## Worked example: distance to the site's neighbours and change in volume per atom of point defects in crystals that contain sulfur

A table of 12 point defects in crystals that contain sulfur is given below, with the distance to the site's neighbours and change in volume per atom of each. These quantities were computed with MACE-MPA-0, and MACE 0.3.16 was used for the calculations.

```json
[
  {"crystal": "Cu2ZnSnS4", "crystal structure": "I-4", "defect": "Ta-doped, cell of 40 atoms", "mean distance to neighbours (Å)": 2.324, "change in volume (%)": 1.781},
  {"crystal": "MgSc2S4", "crystal structure": "spinel", "defect": "Y-doped, cell of 28 atoms", "mean distance to neighbours (Å)": 2.719, "change in volume (%)": 1.617},
  {"crystal": "AlAgSeS", "crystal structure": "R3m", "defect": "7.69% Zn, +3% biaxial strain in the (0001) plane", "mean distance to neighbours (Å)": 2.258, "change in volume (%)": 1.143},
  {"crystal": "Zr2CS", "crystal structure": "P6_3/mmc", "defect": "Se-doped, cell of 32 atoms", "mean distance to neighbours (Å)": 2.737, "change in volume (%)": 0.862},
  {"crystal": "Cu2SiS3", "crystal structure": "Cmc2_1", "defect": "As-doped, cell of 36 atoms", "mean distance to neighbours (Å)": 2.343, "change in volume (%)": 0.836},
  {"crystal": "Al2HgS4", "crystal structure": "spinel", "defect": "In-doped, cell of 28 atoms", "mean distance to neighbours (Å)": 2.491, "change in volume (%)": 0.213},
  {"crystal": "NbS", "crystal structure": "WC type", "defect": "12.5% Ta", "mean distance to neighbours (Å)": 2.510, "change in volume (%)": 0.072},
  {"crystal": "ZnCu2GeS4", "crystal structure": "Pmn2_1", "defect": "25% Ga", "mean distance to neighbours (Å)": 2.353, "change in volume (%)": -0.012},
  {"crystal": "MgZn5Se3S3", "crystal structure": "P3m1", "defect": "Cu-doped, cell of 36 atoms", "mean distance to neighbours (Å)": 2.404, "change in volume (%)": -0.191},
  {"crystal": "TiS", "crystal structure": "WC type", "defect": "V-doped, cell of 36 atoms", "mean distance to neighbours (Å)": 2.456, "change in volume (%)": -0.619},
  {"crystal": "Cr2HgS4", "crystal structure": "spinel", "defect": "Ga-doped, cell of 28 atoms", "mean distance to neighbours (Å)": 2.380, "change in volume (%)": -1.319},
  {"crystal": "In2FeS4", "crystal structure": "spinel", "defect": "12.5% Co", "mean distance to neighbours (Å)": 2.396, "change in volume (%)": -3.766}
]
```

The smallest distance to the site's neighbours in this set, 2.258 Å, belongs to AlAgSeS with 7.69% Zn, and the largest distance to the site's neighbours, 2.737 Å, belongs to Se-doped Zr2CS. A clear link between change in volume per atom and distance to the site's neighbours is not apparent in this set of crystals.